Maximum shift of a host atom, outward shift of the neighbours and defect formation energy of sodium vacancies in crystals that contain sulfur

This table covers 7 sodium vacancies in crystals that contain sulfur. For each, it gives the maximum shift of a host atom, outward shift of the neighbours and defect formation energy, calculated with MACE-MPA-0 in MACE.

```
crystal    crystal structure                                                                              defect  max. shift of a host atom (Å)  mean outward shift of neighbours (Å)  defect formation energy (eV)
Na6LiAgS4               C2/m                                          Na vacancy (4-fold site), cell of 23 atoms                           0.49                                   0.2                          2.26
Na2SO4                  Cmcm                                          Na vacancy (6-fold site), cell of 27 atoms                           0.45                                   0.1                          4.13
NaS                 P6_3/mmc  Na vacancy (site 1 of 2), +1% biaxial strain in the (0001) plane, cell of 31 atoms                           0.11                                   0.1                          2.01
NaBiSeS                  R3m                                                        Na vacancy, cell of 27 atoms                           0.14                                   0.1                          1.86
Na2Be3S4               P-6m2                                         Na vacancy (12-fold site), cell of 26 atoms                           0.13                                   0.0                          1.82
Na2S                    Pnma                                          Na vacancy (3-fold site), cell of 23 atoms                           0.23                                   0.2                          0.36
NaCu4S4                P-3m1                                                        Na vacancy, cell of 35 atoms                           0.06                                   0.0                          1.79
```

Crystals with a larger outward shift of the neighbours tend to have a larger maximum shift of a host atom. An exception is the Na vacancy in NaS. Its outward shift of the neighbours of 0.1 Å is larger than the 0.0 Å of the Na vacancy in Na2Be3S4. Its maximum shift of a host atom of 0.11 Å is smaller than the 0.13 Å of the Na vacancy in Na2Be3S4. The maximum shift of a host atom ranges from 0.06 Å for the Na vacancy in NaCu4S4 to 0.49 Å for the Na vacancy in Na6LiAgS4. All defects are neutral. Their energies refer to atoms exchanged with the pure elements.